### Ionisation energy, surface energy and minimum direct gap of films with (100) faces

The following table holds calculated ionisation energy, surface energy and minimum direct gap for 15 films with (100) faces. CP2K 2026.2 was used with PBE for all of them.

| crystal | crystal structure | film | ionisation energy (eV) | surface energy (J/m²) | minimum direct gap (eV) |
|---|---|---|---|---|---|
| Pb3TeSe2(100) | Immm | 6.4 Å | 4.531 | 0.117 | 1.17 |
| Cd2HgTe2Se(100) | I-4m2 | 6.9 Å | 5.175 | 0.206 | 1.02 |
| CsLiTeO4(100) | I-4 | 15.1 Å | 6.752 | 0.256 | 2.61 |
| SiGeO4(100) | P-42_1m | 4.4 Å | 8.041 | 0.283 | 3.73 |
| AlPO4(100) | I-4 | 5.1 Å | 8.386 | 0.538 | 5.65 |
| Al3As2N(100) | I-4m2 | 9.4 Å | 4.574 | 0.555 | 0.48 |
| ZrHfO4(100) | Cmmm | 6.8 Å | 7.392 | 0.775 | 4.03 |
| LuTiClO3(100) | C2/m | 14.3 Å | 6.405 | 0.953 | 1.27 |
| HfTiO4(100) | C2/m | 10.2 Å | 5.985 | 0.958 | 2.53 |
| HfO2(100) | I4_1/amd | 4.0 Å | 7.136 | 0.965 | 4.54 |
| MgTa2O6(100) | P4_2/mnm | 4.8 Å | 8.140 | 0.990 | 3.43 |
| Sr2ZrHfO6(100) | I4/m | 11.6 Å | 5.922 | 1.117 | 3.90 |
| MgZnO2(100) | Pmn2_1 | 6.6 Å | 5.849 | 1.145 | 2.18 |
| GaInN2(100) | Pmn2_1 | 5.1 Å | 5.325 | 1.351 | 0.56 |
| ZnGeN2(100) | Pna2_1 | 5.5 Å | 5.673 | 1.365 | 1.53 |

AlPO4(100) has the highest ionisation energy, with 8.386 eV. Pb3TeSe2(100) has the lowest, with 4.531 eV. As a rule, a larger minimum direct gap goes with a higher ionisation energy in this table. Not every pair follows the trend. For HfO2(100), the minimum direct gap is 4.54 eV and the ionisation energy is 7.136 eV. For MgTa2O6(100), they are 3.43 eV and 8.140 eV. So HfO2(100) has the larger minimum direct gap but the lower ionisation energy.